This table gives maximum shift of a host atom, density of states near the Fermi level and defect formation energy for 8 hydrogen interstitials. They were computed in GPAW 26.7.0 at the PBE+D3(BJ) level.

```
crystal	crystal structure	defect	max. shift of a host atom (Å)	DOS within 0.4 eV of the Fermi level (states/eV per atom)	defect formation energy (eV)
NbMoS4	P-6m2	H interstitial, cell of 25 atoms	0.04	0.267	-0.462
VMoSe2S2	P-6m2	H interstitial, cell of 25 atoms	0.21	0.337	-0.092
SnTeS	P3m1	H interstitial, cell of 25 atoms	0.17	0.429	0.526
TaMo3S8	P-6m2	H interstitial, cell of 37 atoms	0.09	0.290	1.325
NbMo3S8	P-6m2	H interstitial, cell of 37 atoms	0.09	0.303	1.260
TaMoS4	P-6m2	H interstitial, cell of 25 atoms	0.16	0.219	0.043
TaSeS	P6_3mc	H interstitial, cell of 25 atoms	0.13	0.527	0.425
HfTiTe4	P-3m1	H interstitial, cell of 25 atoms	0.25	0.411	0.489
```

Sorting the crystals by density of states near the Fermi level reveals no clear pattern in the defect formation energy. Of all entries, the H interstitial in TaMo3S8 has the highest defect formation energy (1.325 eV) and the H interstitial in NbMoS4 the lowest (−0.462 eV).

The defects are in the neutral charge state, and their energies are given for exchange of atoms with the pure elements.